For 7 films with (110) faces, the work function and density of states near the Fermi level were calculated with PBEsol using VASP, and the results are collected in the table below.

```
crystal,crystal structure,film,work function (eV),DOS within 0.2 eV of the Fermi level (states/eV per atom)
Al2Ni3Pt(110),–,"12 Å, Pt at the surface",5.3,0.61
Pd(110),fcc,9.6 Å,5.0,2.28
Zn2NiPt(110),–,"9 Å, Ni at the surface",5.0,0.39
WP2(110),C2/m,11.6 Å,5.0,0.47
In4Cu(110),Ccce,8.2 Å,4.0,0.48
Li3Au(110),Fm-3m,8.8 Å,3.2,0.39
BaCaSi4(110),C222_1,13.0 Å,2.8,0.34
```

Pd(110) has the highest density of states near the Fermi level in the table, at 2.28 states/eV per atom, whereas the lowest density of states near the Fermi level belongs to BaCaSi4(110), at 0.34 states/eV per atom. As the work function becomes larger, the density of states near the Fermi level mostly becomes higher too, with some exceptions. Zn2NiPt(110) and In4Cu(110) go against this tendency. The work function is larger for Zn2NiPt(110) (5.0 eV) than for In4Cu(110) (4.0 eV), whereas the density of states near the Fermi level of Zn2NiPt(110), 0.39 states/eV per atom, is lower than that of In4Cu(110), 0.48 states/eV per atom.